# Results for crystals of space group R3m that contain carbon: formation energy and elastic constant C33

We calculated the formation energy and elastic constant C33 of 10 crystals of space group R3m that contain carbon with PET-OMat-S, using UPET 0.3.1, and collect the values below.

| crystal | formation energy (eV/atom) | C33 (GPa) |
|---|---|---|
| GdB3C3 | −0.121 | 127 |
| TaSi7C8 | −0.165 | 472 |
| SiGe3C | 0.458 | 198 |
| Zr2Ti5C3N4 | −1.371 | 442 |
| CrMoCN | −0.141 | 311 |
| Si6GeC7 | −0.165 | 509 |
| Ge2Sn5C3 | 0.635 | 54 |
| Si9C | 0.181 | 214 |
| VCrSiC | −0.319 | 384 |
| Si4PbC5 | 0.250 | 430 |

Crystals with a higher elastic constant C33 mostly have a lower formation energy. Compare Si6GeC7 and Zr2Ti5C3N4: the elastic constant C33 is 509 GPa for Si6GeC7 and 442 GPa for Zr2Ti5C3N4, while the formation energy is −0.165 eV/atom and −1.371 eV/atom. Against the tendency, the formation energy of Si6GeC7 is higher. The elastic constant C33 is highest for Si6GeC7 at 509 GPa and lowest for Ge2Sn5C3 at 54 GPa.